# Band gap and formation energy across a set of crystals of 5 elements

For this exercise we calculated the band gap and formation energy of 8 crystals of 5 elements with PBE, using the unnamed plane-wave code, and collected the results in the table. No calculation is behind the mean atomic mass. The formula of each crystal determines it.

| crystal | band gap (eV) | mean atomic mass (u) | formation energy (eV/atom) |
|---|---|---|---|
| AlGaIn3As3N2 (Cm) | 0.000 | 69.39 | -0.140 |
| TaW2MoCN3 (P3m1) | 0.000 | 87.33 | -0.410 |
| YNbBe2SiGe (P3m1) | 0.000 | 50.09 | -0.523 |
| Mg2Zn3SnSe3S3 (P31m) | 0.851 | 58.05 | -0.774 |
| Cs2HgPdI5Cl (Fmm2) | 1.102 | 124.28 | -0.966 |
| BaLiBiTeO6 (F-43m) | 1.568 | 57.68 | -1.575 |
| Mg2SiGeSn2O10 (Cm) | 1.842 | 34.17 | -1.972 |
| K2La2Zr3SnO12 (I4mm) | 3.132 | 47.02 | -2.913 |

No crystal in the table exceeds AlGaIn3As3N2 in formation energy (-0.140 eV/atom), and none falls below K2La2Zr3SnO12 (-2.913 eV/atom). Compare the band gap with the formation energy: where the first is larger, the second is usually lower. Averaged over the 3 crystals that contain oxygen, the formation energy is -2.153 eV/atom. For the remaining crystals the average is -0.563 eV/atom.